Table of density of states near the Fermi level, density and mean nearest-neighbour distance for crystals that contain nitrogen

For 18 crystals that contain nitrogen, the table gives the density of states near the Fermi level, density and mean nearest-neighbour distance as calculated with r2SCAN in VASP 6.6.1. The column of mean atomic mass is derived from the formula rather than calculated.

\begin{tabular}{lrrrrr}
\hline
crystal & structure & DOS within 0.2 eV of the Fermi level (states/eV per atom) & mean atomic mass (u) & density (g/cm³) & mean nearest-neighbour distance (Å) \\
\hline
CsN3 & I4/mcm & 1.00 & 44 & 2.022 & 1.731 \\
Al2PN & P-3m1 & 0.27 & 25 & 3.545 & 2.197 \\
V4CN3 & P3m1 & 0.69 & 32 & 4.950 & 1.884 \\
LiMoN2 & R-3m & 0.51 & 33 & 5.646 & 2.100 \\
ZrTi2CN2 & I4mm & 0.33 & 38 & 5.847 & 2.115 \\
CoN & zinc blende & 0.72 & 36 & 6.448 & 1.827 \\
ZrVCN & R3m & 0.44 & 42 & 6.555 & 2.162 \\
Ti3Nb2N5 & R-3m & 0.39 & 40 & 6.625 & 2.143 \\
Zr2Ti2NbN5 & C2/m & 0.38 & 44 & 6.765 & 2.153 \\
TiMoCN & P4mm & 0.54 & 42 & 7.016 & 2.123 \\
Zr2NbCN2 & I4mm & 0.31 & 53 & 7.322 & 2.243 \\
HfTi2V2N5 & R-3m & 0.49 & 45 & 7.707 & 2.112 \\
TiMo3CN3 & P3m1 & 0.31 & 49 & 8.021 & 2.149 \\
Zr4HfN5 & C2/m & 0.33 & 61 & 8.518 & 2.259 \\
Ta2V3CN4 & P3m1 & 0.35 & 58 & 10.022 & 2.112 \\
HfTaNb2N4 & P4mm & 0.39 & 75 & 11.429 & 2.207 \\
WMoN & P2/m & 0.53 & 98 & 13.481 & 2.152 \\
Hf4CN3 & I4/mmm & 0.24 & 96 & 13.601 & 2.254 \\
\hline
\end{tabular}

On the whole, the density of states near the Fermi level falls as the mean nearest-neighbour distance rises, though not in every case. The tendency does not hold for ZrVCN and ZrTi2CN2: the mean nearest-neighbour distance of ZrVCN is larger (2.162 Å against 2.115 Å), but its density of states near the Fermi level, 0.44 states/eV per atom, is higher than that of ZrTi2CN2, 0.33 states/eV per atom. WMoN likewise departs from the trend. With a larger mean nearest-neighbour distance than Ta2V3CN4 (2.152 Å against 2.112 Å), it has a density of states near the Fermi level that is higher, 0.53 states/eV per atom against 0.35 states/eV per atom.